# Calculated density and mean nearest-neighbour distance in crystals of space group Fm-3m

Calculated density and mean nearest-neighbour distance are given here for 11 crystals of space group Fm-3m. The method is MACE-MPA-0, and the program is MACE 0.3.16. The mean atomic mass is not a calculated result. It follows from the formula.

```json
[
  {"crystal": "ScPb2BiO6", "density (g/cm³)": 8.7, "mean nearest-neighbour distance (Å)": 2.260, "mean atomic mass (u)": 76},
  {"crystal": "KLaHf2O6", "density (g/cm³)": 7.5, "mean nearest-neighbour distance (Å)": 2.232, "mean atomic mass (u)": 63},
  {"crystal": "Ba2TaAlO6", "density (g/cm³)": 7.4, "mean nearest-neighbour distance (Å)": 2.169, "mean atomic mass (u)": 58},
  {"crystal": "ScTaPb2S6", "density (g/cm³)": 5.9, "mean nearest-neighbour distance (Å)": 2.622, "mean atomic mass (u)": 83},
  {"crystal": "Ba2ScNbO6", "density (g/cm³)": 5.8, "mean nearest-neighbour distance (Å)": 2.224, "mean atomic mass (u)": 51},
  {"crystal": "CaLaTi2O6", "density (g/cm³)": 5.1, "mean nearest-neighbour distance (Å)": 2.125, "mean atomic mass (u)": 37},
  {"crystal": "K2CuSbI6", "density (g/cm³)": 4.2, "mean nearest-neighbour distance (Å)": 3.126, "mean atomic mass (u)": 102},
  {"crystal": "K2PtBr6", "density (g/cm³)": 4.1, "mean nearest-neighbour distance (Å)": 2.785, "mean atomic mass (u)": 84},
  {"crystal": "Na3Bi", "density (g/cm³)": 4.1, "mean nearest-neighbour distance (Å)": 3.329, "mean atomic mass (u)": 69},
  {"crystal": "Cs2LiIrC6N6", "density (g/cm³)": 3.3, "mean nearest-neighbour distance (Å)": 1.627, "mean atomic mass (u)": 39},
  {"crystal": "Cs2SnCl6", "density (g/cm³)": 3.2, "mean nearest-neighbour distance (Å)": 2.771, "mean atomic mass (u)": 66}
]
```

In most pairs of crystals, the one with the larger mean nearest-neighbour distance also has the higher mean atomic mass. Compare Na3Bi with ScTaPb2S6. The mean nearest-neighbour distance of Na3Bi is larger: 3.329 Å against 2.622 Å. The mean atomic mass of Na3Bi is lower: 69 u against 83 u.

Whether these crystals can all be made is not shown by such calculations. Some are purely hypothetical.